## Computed distance to the site's neighbours, change in volume per atom and maximum gap near the Fermi level for a set of yttrium-doped crystals

The distance to the site's neighbours, change in volume per atom and maximum gap near the Fermi level shown for these 7 yttrium-doped crystals are calculated values, obtained with PBE in VASP 6.6.1.

\begin{tabular}{lrrrrr}
\hline
crystal & crystal structure & defect & mean distance to neighbours (Å) & change in volume (\%) & max. gap near the Fermi level (eV) \\
\hline
HfSiC2 & R3m & Y-doped, +2.25\% biaxial strain in the (0001) plane, cell of 28 atoms & 2.3075 & 0.94 & 0.96 \\
ZrHfO4 & Pban & Y-doped, cell of 24 atoms & 2.2910 & 2.07 & 4.18 \\
Zr2HfTiO8 & I-42m & Y-doped, cell of 24 atoms & 2.2552 & 2.23 & 3.33 \\
Sc3InN4 & I4/mmm & Y-doped, cell of 32 atoms & 2.3349 & 1.81 & 0.64 \\
La2O3 & P-3m1 & Y-doped, cell of 30 atoms & 2.4453 & -1.43 & 3.88 \\
LaNbO4 & I4\_1/a & Y-doped, cell of 24 atoms & 2.4174 & -3.23 & 4.00 \\
SrTiO3 & P4/mmm & Y-doped, +1\% biaxial strain in the (001) plane, cell of 30 atoms & 2.7305 & -1.22 & 2.02 \\
\hline
\end{tabular}

At the top stands Y-doped SrTiO3, whose distance to the site's neighbours of 2.7305 Å is the largest in the table. At the other end lies Y-doped Zr2HfTiO8, at 2.2552 Å. Crystals with a larger distance to the site's neighbours tend to have a smaller change in volume per atom. One pair that goes against it is Y-doped SrTiO3 and Y-doped LaNbO4. Although Y-doped SrTiO3 has the larger distance to the site's neighbours, 2.7305 Å compared with 2.4174 Å, its change in volume per atom of -1.22 % is larger than the -3.23 % of Y-doped LaNbO4. Those that contain hafnium, 3 in all, reach a mean distance to the site's neighbours of 2.2846 Å, while the remaining crystals average 2.4820 Å.